**Computed elastic constant C13 and volume per atom across crystals of space group I4/mmm**

This table covers 13 crystals of space group I4/mmm. It shows elastic constant C13 and volume per atom. Each value is a rigid-ion Morse result from LAMMPS.

```
crystal   C13 (GPa)  volume per atom (Å³)
Mg5Zn2O7      110.0                   9.4
Ba3Zr2O7       55.4                  16.1
Mg4ZnO5       108.5                   9.4
CaZn2O3        80.9                  11.0
Sr3Al2O6       64.4                  13.1
Ba2TiO4        72.0                  15.3
Ba2SnO4        56.3                  16.4
Sr2TiO4        84.6                  13.8
Ca4ZnO5        53.9                  12.9
Ba2ZrO4        46.3                  17.0
Sr2SiO4       116.3                  12.5
Mg4MnO5        97.5                   9.8
Ba3Sn2O7       68.5                  15.4
```

The highest elastic constant C13 belongs to Sr2SiO4 (116.3 GPa). The lowest elastic constant C13 belongs to Ba2ZrO4 (46.3 GPa). Crystals with a larger volume per atom mostly have a lower elastic constant C13. The trend is not strict. Ba3Sn2O7 goes against this. Its volume per atom is larger than that of Ca4ZnO5, 15.4 Å³ against 12.9 Å³. Yet its elastic constant C13 is higher: 68.5 GPa against 53.9 GPa. Group the crystals by whether they contain magnesium. There are 3 that do, with a mean elastic constant C13 of 105.3 GPa. The others have a mean of 69.9 GPa.